The outward shift of the neighbours, maximum shift of a host atom and defect formation energy given here for 8 point defects in crystals that contain palladium came from PET-OMat-S calculations run in UPET.

| crystal | crystal structure | defect | mean outward shift of neighbours (Å) | max. shift of a host atom (Å) | defect formation energy (eV) |
|---|---|---|---|---|---|
| PdPt | R-3m | Pd-on-Pt antisite, cell of 32 atoms | 0.00 | 0.003 | 0.0 |
| Fe6PdPt | P4/mmm | Pd-on-Fe antisite (site 2 of 2), cell of 32 atoms | 0.03 | 0.045 | −0.3 |
| Be5Pd | Imm2 | Be vacancy (site 3 of 3), −0.5% biaxial strain in the (110) plane, cell of 35 atoms | −0.06 | 0.081 | 1.2 |
| Co2Pd | Immm | Co-on-Pd antisite, cell of 27 atoms | −0.06 | 0.088 | 0.3 |
| ZrTiPd2Si4 | Pm | Zr-on-Pd antisite (7-fold site), cell of 32 atoms | 0.09 | 0.130 | −0.7 |
| ZnPd2 | Pnma | Zn-on-Pd antisite (site 1 of 2), cell of 24 atoms | −0.01 | 0.144 | 1.4 |
| NiPdSi2 | P2_1/m | Pd vacancy, cell of 31 atoms | −0.09 | 0.279 | 2.1 |
| SrZrPd2Sb2 | R3m | Zr-on-Sb antisite (3-fold site), cell of 24 atoms | −0.20 | 0.640 | 3.5 |

The Zr-on-Sb antisite in SrZrPd2Sb2 came out with the largest maximum shift of a host atom (0.640 Å), while the Pd-on-Pt antisite in PdPt had the smallest (0.003 Å). Where the defect formation energy was higher, the maximum shift of a host atom was mostly larger too. The Pd-on-Pt antisite in PdPt and the Zr-on-Pd antisite in ZrTiPd2Si4 did not fit this. The defect formation energy of the Pd-on-Pt antisite in PdPt was higher (0.0 eV against −0.7 eV), but its maximum shift of a host atom, 0.003 Å, was smaller than the 0.130 Å of the Zr-on-Pd antisite in ZrTiPd2Si4.

The energies listed are for neutral defects, taking the pure elements as the source and sink of exchanged atoms.